Minimum direct gap, surface energy, electron affinity and ionisation energy for a set of films that contain chlorine

Calculations with PBEsol in GPAW provided the minimum direct gap, surface energy, electron affinity and ionisation energy of 15 films that contain chlorine, which are summarized in the table below.

```
crystal           crystal structure    film  minimum direct gap (eV)  surface energy (J/m²)  electron affinity (eV)  ionisation energy (eV)
GeSnPCl(11-20)                  R3m   5.9 Å                    0.611                   0.42                    4.50                     4.8
Mg2PCl(11-20)                 P-6m2   6.7 Å                    1.730                   0.35                    3.34                     4.9
ZnCdNCl(11-20)                  R3m   5.2 Å                    0.974                   0.49                    4.06                     5.0
Cs2BrCl(11-20)                 R-3m  10.0 Å                    4.028                   0.18                    1.34                     5.4
K2BrCl(11-20)                  R-3m   4.5 Å                    4.347                   0.22                    1.54                     5.9
RbK2Cl3(010)                   Immm   9.5 Å                    4.929                   0.12                    1.23                     6.2
Na3Li3I2Cl4(110)               P2/m   3.5 Å                    3.798                   0.32                    2.46                     6.3
CaCl2(110)                 fluorite   4.7 Å                    4.765                   0.21                    1.87                     6.6
Cs2TiCl6(111)                 Fm-3m   5.9 Å                    2.376                   0.07                    4.28                     6.7
Na2MgCl4(100)                  Pbam  10.3 Å                    3.944                   0.34                    2.82                     6.8
NaCl(001)                 rock salt   5.6 Å                    5.103                   0.16                    1.72                     6.8
CsSrCl3(110)                   Cmcm   8.3 Å                    4.799                   0.27                    2.06                     6.9
Na2CdCl4(010)                  Pbam  11.8 Å                    3.943                   0.23                    3.19                     7.0
LiCl(001)                 rock salt  12.7 Å                    5.940                   0.17                    1.14                     7.0
NaClO4(001)                    Cmcm  14.2 Å                    6.019                   0.10                    1.99                     7.6
```

When the crystals are compared pairwise, the one with the larger minimum direct gap mostly has the smaller electron affinity. An exception is found in NaClO4(001) and Cs2BrCl(11-20). The minimum direct gap is 6.019 eV for NaClO4(001) and 4.028 eV for Cs2BrCl(11-20), so NaClO4(001) has the larger minimum direct gap, while its electron affinity, 1.99 eV, is larger than that of Cs2BrCl(11-20), 1.34 eV. The comparison of CsSrCl3(110) with K2BrCl(11-20) also runs against the tendency. Although the minimum direct gap of CsSrCl3(110) is larger (4.799 eV against 4.347 eV), its electron affinity of 2.06 eV is larger than the 1.54 eV found for K2BrCl(11-20). At the upper end of the electron affinity column stands GeSnPCl(11-20) with 4.50 eV. At the lower end stands LiCl(001) with 1.14 eV.